# Calculated density and volume per atom across crystals that contain scandium

We compute the density and volume per atom of 16 crystals that contain scandium with PBE, using VASP, and collect the results in the table. We derive the mean atomic mass from the formula, not from the calculations. PBE typically overestimates volumes a little, so the densities it yields are slightly low.

```
crystal   structure  mean atomic mass (u)  density (g/cm³)  volume per atom (Å³)
ScRu3         Pm-3n                    87            9.331                 15.49
Sc2SbAs      P6/mmm                    72            4.188                 28.41
ScAl4          C2/m                    31            2.859                 17.76
Lu2ScN3       P-6m2                    73            7.673                 15.76
Sc2Ga4S       P-3m1                    57            4.767                 19.95
ScTiSe3        Cmmm                    66            3.753                 29.18
ScAl3As4      I-43m                    53            4.891                 18.06
Sc2Br         I-4m2                    57            3.171                 29.64
MgSc2C2      I4/mmm                    28            2.578                 17.81
Sc3B2P       P6/mmm                    31            2.905                 17.86
Lu2Sc3N       P-6m2                    83            6.269                 22.02
Sc2AlP3       P-6m2                    35            3.337                 17.40
Sc2Ge        P4/mmm                    54            3.181                 28.28
ScAl4N        P-6m2                    28            2.402                 19.23
Sc2TaF3        Cmmm                    55            6.189                 14.66
ScSi5        P4/nmm                    31            2.871                 17.87
```

At 29.64 Å³, the volume per atom of Sc2Br exceeds that of every other crystal here, and at 14.66 Å³, the volume per atom of Sc2TaF3 falls below all the rest. We find no clear link between the density and the volume per atom in this set. For every crystal, density is the ratio of mean atomic mass to volume per atom. A factor of 1.6605 converts u per Å³ into g/cm³. A density of 6.269 g/cm³ for Lu2Sc3N and 6.189 g/cm³ for Sc2TaF3 puts the two close together, but the volume per atom sets them apart: 22.02 Å³ against 14.66 Å³.